Worked example: formation energy and minimum direct gap of crystals of space group Pnma

We begin with a table of 11 crystals of space group Pnma, giving the formation energy and minimum direct gap of each as calculated with PBEsol in the program VASP.

<table>
<tr><th>crystal</th><th>formation energy (eV/atom)</th><th>minimum direct gap (eV)</th></tr>
<tr><td>SiO2</td><td>−2.7540</td><td>5.6</td></tr>
<tr><td>Ba2GeO4</td><td>−2.5511</td><td>4.2</td></tr>
<tr><td>MgZrO3</td><td>−3.1449</td><td>4.0</td></tr>
<tr><td>SrGaBO4</td><td>−2.5501</td><td>3.8</td></tr>
<tr><td>InPO4</td><td>−2.1128</td><td>3.0</td></tr>
<tr><td>CaTiO3</td><td>−3.2834</td><td>2.4</td></tr>
<tr><td>CdTiO3</td><td>−2.3385</td><td>2.2</td></tr>
<tr><td>CrPbO4</td><td>−1.7091</td><td>1.9</td></tr>
<tr><td>LaScSe3</td><td>−1.8935</td><td>1.2</td></tr>
<tr><td>YCuS2</td><td>−1.3859</td><td>1.0</td></tr>
<tr><td>CaZrS3</td><td>−1.8047</td><td>0.4</td></tr>
</table>

Crystals with a larger minimum direct gap tend, on the whole, to have a lower formation energy. This does not hold for every pair. Although the minimum direct gap of Ba2GeO4 (4.2 eV) is larger than that of CaTiO3 (2.4 eV), the formation energy of Ba2GeO4 is higher: −2.5511 eV/atom against −3.2834 eV/atom. Averaged over the 8 crystals that contain oxygen, the minimum direct gap comes to 3.4 eV, compared with 0.9 eV for the rest.